For 14 films that contain titanium, the mean nearest-neighbour distance and surface energy were calculated in MACE with MACE-MPA-0, and the table collects the results.

| crystal | crystal structure | film | mean nearest-neighbour distance (Å) | surface energy (J/m²) |
|---|---|---|---|---|
| HfTiN(010) | Cmmm | 14.9 Å | 2.12 | 2.33 |
| TiAu2(100) | I4/mmm | 8.5 Å | 2.77 | 1.55 |
| ZrTi3N4(110) | P4/mmm | 4.3 Å | 2.11 | 1.39 |
| TiNb2CN2(110) | I4mm | 4.4 Å | 2.12 | 1.66 |
| HfTi3(110) | P4/mmm | 6.4 Å | 2.79 | 1.54 |
| Ti3CN2(100) | P2_1/m | 15.7 Å | 2.05 | 3.01 |
| TiCo2Sn(110) | Heusler | 8.5 Å | 2.50 | 1.59 |
| Ti2AlN(11-20) | P6_3/mmc | 4.4 Å | 2.17 | 2.17 |
| Ti2BrN(11-20) | P-6m2 | 9.3 Å | 2.20 | 0.39 |
| TiVCo2Si2(100) | Pmn2_1 | 7.2 Å | 2.34 | 2.65 |
| Ti2NbN3(10-10) | P-3m1 | 7.8 Å | 2.02 | 2.44 |
| TiTaAl2(110) | Pmmm | 6.9 Å | 2.75 | 1.73 |
| HfTiO4(010) | P2_12_12 | 5.1 Å | 1.88 | 0.92 |
| Sr2TiSnO6(100) | I4/m | 5.7 Å | 2.02 | 0.88 |

Across the table, the mean nearest-neighbour distance gave no clear indication of the surface energy. Ti2AlN(11-20) and Ti2BrN(11-20) had nearly the same mean nearest-neighbour distance, 2.17 Å and 2.20 Å, but clearly different surface energy: 2.17 J/m² against 0.39 J/m².